# A table of maximum atomic spin moment and band gap on the k-point mesh for crystals of three elements

VASP 6.6.1 calculations at the r2SCAN level supplied the maximum atomic spin moment and band gap on the k-point mesh of the 14 crystals of three elements collected here. These calculations start from structures that had already been relaxed with PBE+U. A gap below 0.1 eV counts as zero.

| crystal | structure | max. spin moment of an atom (μB) | gap on the k-point mesh (eV) |
|---|---|---|---|
| MnFe4O8 | C2/m | 4.4 | 0.00 |
| Mn4BO7 | P6_3 | 4.3 | 0.00 |
| BeFe2O4 | Pnma | 4.1 | 0.90 |
| Fe6OF11 | Amm2 | 4.0 | 0.00 |
| Fe2Ag14O9 | P-3 | 3.9 | 0.17 |
| KMn2F7 | Cmmm | 3.8 | 0.72 |
| CsCr3F10 | Fm-3m | 3.1 | 0.00 |
| CrCuF5 | Pnma | 2.9 | 1.23 |
| Rb2Cr6O13 | C2/m | 2.4 | 0.00 |
| Mg4V6O13 | C2 | 2.1 | 0.44 |
| Ni3MoF12 | I4/mmm | 1.9 | 0.00 |
| Ni6OF11 | Amm2 | 1.8 | 0.94 |
| V4CdO8 | C2/m | 1.8 | 0.00 |
| Sr2Ni2O5 | Pbam | 1.0 | 0.00 |

Of all the crystals listed, MnFe4O8 has the largest maximum atomic spin moment (4.4 μB) and Sr2Ni2O5 the smallest maximum atomic spin moment (1.0 μB). In this table, band gap on the k-point mesh and maximum atomic spin moment show no clear relation. A mean maximum atomic spin moment of 1.6 μB for the 3 crystals that contain nickel stands against 3.3 μB for all the others.